Calculated values of band gaps follow for 6 crystals with the fluorite structure. Method: LAK. Program: VASP. Geometry relaxation was done with a different method, PBE, before these calculations. Mean atomic mass is included for reference. It is derived from the formula alone.

| crystal | mean atomic mass (u) | band gap (eV) |
|---|---|---|
| TbO2 | 63.6 | 0.74 |
| RuSi2 | 52.4 | 0.00 |
| CdF2 | 50.1 | 3.59 |
| ZrO2 | 41.1 | 3.94 |
| NiSi2 | 38.3 | 0.00 |
| SiO2 | 20.0 | 2.57 |

There is no clear trend between the mean atomic mass and the band gap here. Grouped by whether they contain silicon: mean band gap is 0.86 eV for the 3 that do and 2.76 eV for those that do not.